## Table of mean nearest-neighbour distance, band gap and formation energy for crystals of space group Cmcm

This exercise uses 12 crystals of space group Cmcm. Their mean nearest-neighbour distance, band gap and formation energy come from calculations with PBE in the unnamed plane-wave code.

| crystal | mean nearest-neighbour distance (Å) | band gap (eV) | formation energy (eV/atom) |
|---|---|---|---|
| Au2PbSb2 | 2.66 | 0.0 | 0.1623 |
| Cu2Te | 2.52 | 0.0 | 0.1047 |
| Cu2Se | 2.35 | 0.0 | -0.0357 |
| Li2Mg | 2.94 | 0.0 | -0.0385 |
| Ag2S | 2.45 | 0.9 | -0.0686 |
| YIn2N3 | 2.21 | 0.5 | -0.3831 |
| YGa2N3 | 2.03 | 0.7 | -0.4368 |
| Zn3Se2S | 2.36 | 0.5 | -0.5271 |
| YAl2N3 | 2.00 | 1.8 | -1.0424 |
| RbKNiO2 | 2.15 | 1.0 | -1.1437 |
| Li2AgF5 | 1.90 | 0.4 | -1.9753 |
| TaPO4 | 1.64 | 0.0 | -2.0974 |

Of all the crystals, Li2Mg has the largest mean nearest-neighbour distance. It is 2.94 Å. At the other end stands TaPO4, with 1.64 Å. As a rule, the mean nearest-neighbour distance is larger in the crystals whose formation energy is higher. The rule is not strict. Not every pair follows the trend. Take Cu2Te and Li2Mg, with a formation energy of 0.1047 eV/atom and -0.0385 eV/atom. The mean nearest-neighbour distance values are 2.52 Å and 2.94 Å. So the mean nearest-neighbour distance of Cu2Te is smaller, against the trend.